Density, formation energy and lattice parameter a computed for crystals with the Heusler structure that contain rhodium

For 7 crystals with the Heusler structure that contain rhodium, the density, formation energy and lattice parameter a were calculated at the PET-OMAD-S level using UPET. The results are collected in the following table. The mean atomic mass is not a result of the calculations. It follows directly from the chemical formula.

| crystal | mean atomic mass (u) | density (g/cm³) | formation energy (eV/atom) | a (Å) |
|---|---|---|---|---|
| LiIn2Rh | 85 | 8.51 | -0.44 | 6.424 |
| HfInRh2 | 125 | 12.64 | -0.76 | 6.400 |
| TiInRh2 | 92 | 10.03 | -0.66 | 6.249 |
| TiZnRh2 | 80 | 9.75 | -0.77 | 6.013 |
| LiGa2Rh | 62 | 7.73 | -0.57 | 5.984 |
| LiZn2Rh | 60 | 7.66 | -0.38 | 5.932 |
| LiTiRh2 | 65 | 8.31 | -0.64 | 5.928 |

At one end of the density range stands HfInRh2 with 12.64 g/cm³. At the other end stands LiZn2Rh with 7.66 g/cm³. A higher mean atomic mass mostly goes with a higher density in this table. The trend does not hold for every pair. LiIn2Rh has the higher mean atomic mass (85 u against 80 u), yet its density is lower than that of TiZnRh2 (8.51 g/cm³ against 9.75 g/cm³). Density equals the mean atomic mass divided by the volume per atom. For LiIn2Rh the volume per atom is 16.567 Å³, for TiZnRh2 it is 13.586 Å³. The larger volume of LiIn2Rh more than offsets its heavier atoms, which makes LiIn2Rh the less dense crystal. The 4 crystals that contain lithium have a mean density of 8.05 g/cm³. The others have a mean of 10.81 g/cm³.